### Formation energy, density and mean nearest-neighbour distance for a set of crystals of space group P-6m2

The table below lists the formation energy, density and mean nearest-neighbour distance of 12 crystals of space group P-6m2, all calculated at the AM05 level with SIESTA 5.4.2.

| crystal | formation energy (eV/atom) | density (g/cm³) | mean nearest-neighbour distance (Å) |
|---|---|---|---|
| MgCuO2 | -1.535 | 4.5 | 2.016 |
| ScAlBi2O6 | -2.182 | 7.0 | 2.056 |
| Li6SeC | -0.205 | 2.0 | 2.204 |
| TaNbN2 | -1.496 | 11.8 | 2.212 |
| InNi9Sn2 | 0.391 | 9.1 | 2.467 |
| TaInS2 | -0.992 | 7.3 | 2.547 |
| Na6SeC | 0.152 | 2.1 | 2.683 |
| TaInSe2 | -0.659 | 8.0 | 2.687 |
| InAg2Au | 0.018 | 11.9 | 2.892 |
| Ca2SbBr | -1.319 | 3.1 | 3.035 |
| ZrHf9 | 0.001 | 13.0 | 3.098 |
| K6SeC | 0.228 | 1.9 | 3.145 |

The mean nearest-neighbour distance does not appear to follow the density in any consistent way here. A mean density of 2.0 g/cm³ is found for the 3 crystals that contain carbon, and one of 8.4 g/cm³ for the remaining crystals. Of the crystals in the table, ZrHf9 has the highest density, at 13.0 g/cm³, and K6SeC the lowest, at 1.9 g/cm³.